# Elemental crystals: calculated longitudinal speed of sound, transverse speed of sound and mean nearest-neighbour distance

The following values of longitudinal speed of sound, transverse speed of sound and mean nearest-neighbour distance were obtained from r2SCAN+D4 calculations in VASP for 6 elemental crystals.

| crystal | structure | longitudinal speed of sound (km/s) | transverse speed of sound (km/s) | mean nearest-neighbour distance (Å) |
|---|---|---|---|---|
| Al | fcc | 7.506 | 4.1 | 2.8094 |
| Sb | bcc | 3.682 | 1.9 | 3.2473 |
| Mg | fcc | 5.833 | 3.0 | 3.1696 |
| Ba | bcc | 2.193 | 1.3 | 4.3800 |
| Ca | fcc | 4.561 | 2.5 | 3.9265 |
| As | Pm-3m | 4.835 | 2.7 | 2.6929 |

The order of the crystals by transverse speed of sound coincides with their order by longitudinal speed of sound in every case. Of all crystals listed, Al has the highest transverse speed of sound (4.1 km/s), while Ba has the lowest (1.3 km/s).